**Calculated band gaps for crystals that contain rubidium**

This entry records band gaps of 13 crystals that contain rubidium. The values were calculated with PBEsol+D3(BJ), using GPAW 26.7.0. The crystal structures had been relaxed with PBEsol beforehand. The mean atomic mass was derived from the formula alone.

<table>
<tr><th>crystal</th><th>structure</th><th>mean atomic mass (u)</th><th>band gap (eV)</th></tr>
<tr><td>Rb8GeSnS8</td><td>F-43m</td><td>62.86</td><td>2.0</td></tr>
<tr><td>RbKO</td><td>P4/nmm</td><td>46.85</td><td>1.5</td></tr>
<tr><td>CsRbSnI3Br3</td><td>C2</td><td>106.39</td><td>0.3</td></tr>
<tr><td>RbLiO</td><td>Pnma</td><td>36.14</td><td>2.4</td></tr>
<tr><td>RbSb2</td><td>cubic Laves</td><td>109.66</td><td>0.0</td></tr>
<tr><td>Rb2SnI3Br3</td><td>Fmm2</td><td>101.12</td><td>0.2</td></tr>
<tr><td>RbBiS2</td><td>R-3m</td><td>89.64</td><td>1.3</td></tr>
<tr><td>RbTlO</td><td>P4/nmm</td><td>101.95</td><td>0.7</td></tr>
<tr><td>Rb4GeS4</td><td>P-43m</td><td>60.30</td><td>2.2</td></tr>
<tr><td>CsRbSnF6</td><td>P3m1</td><td>50.12</td><td>5.5</td></tr>
<tr><td>RbNaO</td><td>P4/nmm</td><td>41.49</td><td>0.9</td></tr>
<tr><td>RbNaLi2O2</td><td>Pmn2_1</td><td>25.72</td><td>1.6</td></tr>
<tr><td>RbAgO</td><td>P4/nmm</td><td>69.78</td><td>0.5</td></tr>
</table>

- Of the crystals listed, CsRbSnF6 had the largest band gap, 5.5 eV, and RbSb2 the smallest band gap, 0.0 eV.
- In most pairs of crystals, the one with the higher mean atomic mass had the smaller band gap.
- The comparison of Rb8GeSnS8 with RbNaO ran the other way. With 62.86 u against 41.49 u, Rb8GeSnS8 had the higher mean atomic mass, yet its band gap of 2.0 eV was larger than the 0.9 eV of RbNaO.
- Likewise, CsRbSnF6 had a higher mean atomic mass than RbNaLi2O2 (50.12 u against 25.72 u), while the band gap of CsRbSnF6 (5.5 eV) was larger than that of RbNaLi2O2 (1.6 eV).